All values below are calculated results, not measurements: change in volume per atom and substitution energy of 8 tin-doped crystals that contain germanium, obtained with PET-OMAD-S using UPET.

```
crystal	crystal structure	defect	change in volume (%)	substitution energy (eV)
SiGe2	I-4m2	Sn-doped, cell of 30 atoms	1.5	0.3
SiGe9	I-4	Sn-doped, cell of 40 atoms	1.5	0.2
GeO2	P4_2/mnm	Sn-doped, cell of 48 atoms	1.8	0.6
CoGe	P2_13	Sn-doped, cell of 32 atoms	1.8	0.9
Si4GeC3	Amm2	Sn-doped, cell of 32 atoms	1.8	2.2
CdGeAs2	I-42d	Sn-doped, cell of 32 atoms	1.4	-0.1
Si5Ge3	Pmm2	Sn-doped, cell of 32 atoms	1.5	0.4
Si7Ge	Pm	Sn-doped, cell of 32 atoms	1.5	0.5
```

The highest substitution energy in the table belongs to Sn-doped Si4GeC3 (2.2 eV), the lowest to Sn-doped CdGeAs2 (−0.1 eV). Sorting by change in volume per atom roughly sorts by substitution energy as well, with a larger change in volume per atom usually meaning a higher substitution energy.

Only neutral defects are considered, and their energies take the pure elements as the source and sink of atoms.